Distance to the site's neighbours and change in volume per atom computed for silicon-doped crystals that contain nitrogen

We calculated the distance to the site's neighbours and change in volume per atom of 10 silicon-doped crystals that contain nitrogen with PET-OMat-S, using UPET 0.3.1, and the results are collected in the following table.

```
crystal,crystal structure,defect,mean distance to neighbours (Å),change in volume (%)
InAlN2,Cm,"Si-doped, cell of 36 atoms",2.3559,4.663
Al2AsN,P3m1,"Si-doped, cell of 36 atoms",2.4179,4.323
TaNO,P2_1/c,"Si-doped, cell of 24 atoms",1.9508,2.391
AlBSbN,R3m,"Si-doped, cell of 28 atoms",1.9278,-0.235
YScInN3,Imm2,"Si-doped, −1% biaxial strain in the (100) plane, cell of 30 atoms",2.1163,-0.429
Al3Ga5N8,P3m1,"Si-doped, cell of 48 atoms",1.7894,-0.990
GaAlN2,I-42d,"Si-doped, cell of 32 atoms",1.7926,-1.089
YGa6InN8,P-42m,"Si-doped, cell of 32 atoms",1.8077,-1.468
AlGaB2N4,P3m1,"Si-doped, cell of 32 atoms",1.7478,-2.084
InN,zinc blende,"Si-doped, cell of 32 atoms",1.8158,-3.095
```

The change in volume per atom tends to be larger where the distance to the site's neighbours is larger, although the trend is not strict. Not all crystals follow this pattern. The distance to the site's neighbours is larger for Si-doped InN (1.8158 Å) than for Si-doped Al3Ga5N8 (1.7894 Å), whereas the change in volume per atom of Si-doped InN (-3.095 %) is smaller than that of Si-doped Al3Ga5N8 (-0.990 %). The distance to the site's neighbours is largest for Si-doped Al2AsN (2.4179 Å) and smallest for Si-doped AlGaB2N4 (1.7478 Å).